The table below lists the maximum shift of a host atom and maximum gap near the Fermi level of 7 hydrogen interstitials, all calculated with PBEsol in VASP.

\begin{tabular}{lrrrr}
\hline
crystal & crystal structure & defect & max. shift of a host atom (Å) & max. gap near the Fermi level (eV) \\
\hline
SiGeO4 & I-4 & H interstitial, −2\% biaxial strain in the (001) plane, cell of 31 atoms & 0.581 & 3.22 \\
Al2SbAs & R3m & H interstitial, cell of 29 atoms & 0.539 & 0.55 \\
Zr3HfO8 & I-42m & H interstitial, cell of 25 atoms & 0.524 & 3.79 \\
Li2CuSb & F-43m & H interstitial, cell of 33 atoms & 0.434 & 0.25 \\
In2CdO4 & spinel & H interstitial, cell of 29 atoms & 0.411 & 0.78 \\
TiPN3 & Amm2 & H interstitial, cell of 31 atoms & 0.333 & 0.74 \\
SiSn3O8 & R-3 & H interstitial, cell of 25 atoms & 0.206 & 1.17 \\
\hline
\end{tabular}

The H interstitial in Zr3HfO8 has the largest maximum gap near the Fermi level in the table, at 3.79 eV, and the H interstitial in Li2CuSb the smallest, at 0.25 eV. There is no clear trend linking maximum gap near the Fermi level and maximum shift of a host atom among these crystals. The 4 crystals that contain oxygen have a mean maximum gap near the Fermi level of 2.24 eV, compared with 0.51 eV for the rest.